Calculated minimum direct gaps for crystals that contain phosphorus

We use VASP with HSE06 to calculate the minimum direct gaps of 12 crystals that contain phosphorus. The table shows the results. For the geometry, we rely on a prior relaxation with PBE. We do not calculate the mean atomic mass. We take it from the formula of each crystal.

| crystal | structure | minimum direct gap (eV) | mean atomic mass (u) |
|---|---|---|---|
| AlInP2 | R3m | 2.279 | 50.9 |
| Sc2BeP2Se | P-6m2 | 2.218 | 40.0 |
| B6P | R-3m | 3.484 | 13.7 |
| In2AsP | Pmm2 | 0.640 | 83.9 |
| Al4SbAsP2 | Cm | 1.606 | 45.8 |
| GaIn2P3 | P3m1 | 1.248 | 65.4 |
| Al4Sb2AsP | R3m | 1.111 | 57.2 |
| NaScPBr | R3m | 3.197 | 44.7 |
| Al3SbP2 | P3m1 | 1.445 | 44.1 |
| TaPO4 | Cmmm | 0.989 | 46.0 |
| Ga3SbP2 | P3m1 | 0.304 | 65.5 |
| Al2Cu2SbPCl2 | C2 | 2.312 | 50.6 |

The minimum direct gap ranges from 0.304 eV for Ga3SbP2 up to 3.484 eV for B6P. Most crystals follow one pattern here: the larger the minimum direct gap, the lower the mean atomic mass. Al2Cu2SbPCl2 does not follow this trend. Its minimum direct gap is larger than that of Al3SbP2 (2.312 eV against 1.445 eV), but its mean atomic mass is higher (50.6 u against 44.1 u).